Listed in this table are 10 films that contain strontium, together with their mean nearest-neighbour distance, surface energy and density of states near the Fermi level. All values were calculated with PBEsol using GPAW 26.7.0.

```
crystal         crystal structure    film  mean nearest-neighbour distance (Å)  surface energy (J/m²)  DOS within 0.2 eV of the Fermi level (states/eV per atom)
Ba4Sr(100)                   I4/m  10.8 Å                                 4.14                  0.395                                                      1.353
SrBi3(111)             Cu3Au type  11.5 Å                                 3.38                  0.467                                                      0.673
SrZrPI(11-20)                 R3m   6.1 Å                                 2.74                  0.677                                                      0.671
BaSrSi4(100)                I-4m2   4.5 Å                                 2.61                  0.845                                                      0.595
SrPd2As2(100)              I4/mmm   6.5 Å                                 2.61                  0.918                                                      0.459
SrAl4(100)                 I4/mmm   4.4 Å                                 2.81                  0.958                                                      0.582
SrGaCu2(11-20)               R-3m   8.4 Å                                 2.58                  1.082                                                      0.675
SrCo2As2(101)              I4/mmm   3.7 Å                                 2.41                  1.131                                                      0.842
SrPtSi(001)                 P2_13   6.5 Å                                 2.54                  1.250                                                      0.445
SrRu2As2(100)              I4/mmm   6.3 Å                                 2.56                  1.554                                                      0.643
```

The largest mean nearest-neighbour distance in the table belongs to Ba4Sr(100) (4.14 Å). The smallest is that of SrCo2As2(101) (2.41 Å). Crystals with a larger mean nearest-neighbour distance tend, on the whole, to have a lower surface energy. Compare SrAl4(100) and BaSrSi4(100): the mean nearest-neighbour distance is larger for SrAl4(100) (2.81 Å against 2.61 Å), whereas the surface energy of SrAl4(100) is higher (0.958 J/m² against 0.845 J/m²). This does not follow the tendency. A similar mean nearest-neighbour distance, 2.61 Å for SrPd2As2(100) and 2.56 Å for SrRu2As2(100), is accompanied here by a distinct difference in surface energy, 0.918 J/m² as compared with 1.554 J/m².